Calculated outward shift of the neighbours and defect formation energy of carbon vacancies

For each of 15 carbon vacancies, the table gives the outward shift of the neighbours and defect formation energy as calculated with PBEsol in the unnamed plane-wave code.

```
crystal     crystal structure                                                                                          defect  mean outward shift of neighbours (Å)  defect formation energy (eV)
Hf8C5                    R-3m                                                       C vacancy (site 3 of 3), cell of 25 atoms                                   0.1                          2.22
Zr2W2C3                   R3m                                                       C vacancy (site 1 of 3), cell of 27 atoms                                   0.0                          1.78
Ti7TaC4                   R3m                                                      C vacancy (next to 6 Ti), cell of 23 atoms                                   0.0                          2.98
Ta2NbC3                 P-3m1                                                      C vacancy (next to 6 Ta), cell of 23 atoms                                   0.0                          0.72
Hf2Ti4C3N3                 Cm                                                       C vacancy (site 3 of 3), cell of 23 atoms                                   0.1                          1.12
ZrHf4C5                  C2/m                                                      C vacancy (next to 6 Hf), cell of 29 atoms                                   0.1                          1.31
Si9GeC4                    Cm                                                       C vacancy (site 1 of 4), cell of 41 atoms                                  −0.2                          0.72
Si6GeC5                  Pmm2                                                       C vacancy (site 3 of 3), cell of 47 atoms                                  −0.1                          3.42
HfSi7C8                    Pm                                                       C vacancy (site 7 of 8), cell of 31 atoms                                   0.0                          1.68
HfSiC2                 Cmc2_1  C vacancy (next to 3 Hf and 1 Si), +1.5% biaxial strain in the (10-10) plane, cell of 31 atoms                                  −0.1                          1.25
WMo2C3                  P-6m2                                                      C vacancy (next to 6 Mo), cell of 23 atoms                                   0.0                          2.62
Si4SnC5                    Cm                                                       C vacancy (site 3 of 5), cell of 29 atoms                                   0.0                          4.47
SiC4                     R-3m                                                       C vacancy (site 4 of 4), cell of 69 atoms                                   0.3                          4.18
Zr2Ta5C7                 C2/m                                                       C vacancy (site 3 of 4), cell of 27 atoms                                   0.1                          0.55
Nb2Si3C5                 P3m1                                                       C vacancy (site 2 of 5), cell of 39 atoms                                   0.0                          1.49
```

Of the crystals listed, the C vacancy in Si4SnC5 has the highest defect formation energy (4.47 eV) and the C vacancy in Zr2Ta5C7 the lowest (0.55 eV). No trend linking outward shift of the neighbours to defect formation energy is evident in the data. The defects are neutral. Their energies refer to atoms exchanged with the pure elements.